### Mean nearest-neighbour distance, elastic constant C11, density and maximum zone-centre phonon frequency without LO shift of crystals that contain sodium

For 21 crystals that contain sodium I calculated the mean nearest-neighbour distance, elastic constant C11, density and maximum zone-centre phonon frequency without LO shift with PET-MAD-S 1.6, using UPET. The results are in the table below.

| crystal | structure | mean nearest-neighbour distance (Å) | C11 (GPa) | density (g/cm³) | max. phonon at Γ, no LO shift (cm⁻¹) |
|---|---|---|---|---|---|
| NaBr2Cl | P4/mmm | 2.56 | 31.2 | 2.775 | 287 |
| Na8Al3InPb4 | P-6m2 | 3.12 | 33.1 | 4.451 | 188 |
| Na2InBr2Cl | P3m1 | 2.97 | 33.7 | 3.513 | 198 |
| NaInCl4 | R-3m | 2.64 | 35.1 | 3.221 | 322 |
| BaNa4S2Cl2 | P4/mmm | 2.78 | 38.2 | 2.257 | 320 |
| Na3Li3As2 | P3m1 | 2.74 | 39.3 | 2.408 | 338 |
| Na3ICl2 | P-3m1 | 2.90 | 41.5 | 2.896 | 214 |
| NaLiBr2 | P4/mmm | 2.87 | 42.9 | 3.324 | 188 |
| NaInH4 | R-3m | 2.05 | 46.5 | 3.506 | 1385 |
| NaCd3 | Cu3Au type | 3.18 | 46.9 | 6.582 | 185 |
| Na2WSe4 | spinel | 2.52 | 48.7 | 4.653 | 310 |
| Na2VNO6 | R32 | 1.62 | 58.0 | 2.559 | 1331 |
| NaSnBr2F | P4/mmm | 2.80 | 59.8 | 3.478 | 154 |
| KNaPbN2 | P-4m2 | 2.43 | 73.8 | 4.716 | 422 |
| NaSnP | P6_3mc | 2.71 | 87.3 | 3.788 | 330 |
| Na3Li2F5 | R-3m | 2.16 | 90.6 | 2.813 | 564 |
| Na2Li3F5 | I4/mmm | 2.00 | 109.3 | 2.699 | 595 |
| NaIn2TlC2 | P-6m2 | 2.52 | 132.6 | 6.559 | 534 |
| Na2AlBC2 | P-6m2 | 2.12 | 237.7 | 2.415 | 989 |
| NaBO2 | I-42d | 1.68 | 337.7 | 3.239 | 988 |
| Na2TiMoO6 | P4/mmm | 2.02 | 394.2 | 4.140 | 848 |

Crystals with a larger mean nearest-neighbour distance mostly have a lower elastic constant C11, though not in every case. One case against the trend: for NaCd3 the mean nearest-neighbour distance is 3.18 Å and the elastic constant C11 is 46.9 GPa, for NaBr2Cl the mean nearest-neighbour distance is 2.56 Å and the elastic constant C11 is 31.2 GPa. The larger mean nearest-neighbour distance here comes with the higher elastic constant C11. I also found NaSnP and NaInH4 going against it. With 2.71 Å against 2.05 Å, NaSnP has a larger mean nearest-neighbour distance than NaInH4, while its elastic constant C11 of 87.3 GPa is higher than that of NaInH4, which is 46.5 GPa. The highest elastic constant C11 in the table belongs to Na2TiMoO6 (394.2 GPa), the lowest to NaBr2Cl (31.2 GPa). These calculations say nothing about whether every crystal listed here can actually be made, and some are known only on paper.